### Table of transverse speed of sound and minimum optical phonon frequency for crystals of space group P4/mmm

Below are the transverse speed of sound and minimum optical phonon frequency of 14 crystals of space group P4/mmm. They were calculated with PET-OMat-S. The program was UPET. The mean atomic mass is not a result of the calculations. It follows from the formula of each crystal.

```
crystal    transverse speed of sound (km/s)  min. optical phonon at Γ (cm⁻¹)  mean atomic mass (u)
PdIrSi2                                 1.1                            43.63                 88.70
InPd2Sn                                 1.3                            34.94                111.59
CaCdSn2                                 1.8                            47.67                 97.48
Pd4SiGe                                 2.1                           102.44                 87.73
Al5Ni4Pt                                2.9                            62.15                 56.48
Ni3PtMo4                                2.9                           110.20                 94.37
NbZn2Ni9                                3.0                            99.91                 62.66
CoNi6Pd                                 3.0                           128.16                 64.69
HfRuN2                                  3.2                          -127.97                 76.89
Ti2MnRh                                 3.2                           156.19                 63.40
LaVN2                                   3.4                          -362.64                 54.47
MoSeO2                                  3.9                          -222.02                 51.73
K2NbBiO6                                4.0                          -279.56                 47.61
Ca2TiCoO6                               4.5                          -180.82                 28.29
```

In most cases, the crystal with the higher mean atomic mass has the lower transverse speed of sound. HfRuN2 and Al5Ni4Pt form an exception. HfRuN2 has the higher mean atomic mass of the two, with 76.89 u against 56.48 u. Its transverse speed of sound, however, is higher, with 3.2 km/s against 2.9 km/s. By convention, the table reports an imaginary phonon frequency as a negative value. When such a value appears, the structure is not stable in this form.